## Minimum optical phonon frequency and shear modulus of crystals of space group Cmm2

Listed here are 7 crystals of space group Cmm2 together with their minimum optical phonon frequency and shear modulus. The values were computed with r2SCAN in the unnamed plane-wave code.

\begin{tabular}{lrr}
\hline
crystal & min. optical phonon at Γ (cm⁻¹) & shear modulus (GPa) \\
\hline
Mg3Zn2Hg3Se8 & 19.6 & 18.10 \\
BaZrAg2Te4 & 27.4 & 9.95 \\
TiTaW2 & 71.6 & 63.30 \\
TaNbW2 & 90.3 & 87.65 \\
TaNbMo2 & 97.7 & 79.85 \\
TaWMo2 & 102.2 & 117.48 \\
SiGeSn2O8 & 147.3 & 129.36 \\
\hline
\end{tabular}

The data show that a higher shear modulus is usually found alongside a higher minimum optical phonon frequency. Against the tendency, BaZrAg2Te4 shows a higher minimum optical phonon frequency than Mg3Zn2Hg3Se8 (27.4 cm⁻¹ against 19.6 cm⁻¹) together with a lower shear modulus (9.95 GPa against 18.10 GPa). Among these crystals the shear modulus is highest for SiGeSn2O8 (129.36 GPa) and lowest for BaZrAg2Te4 (9.95 GPa).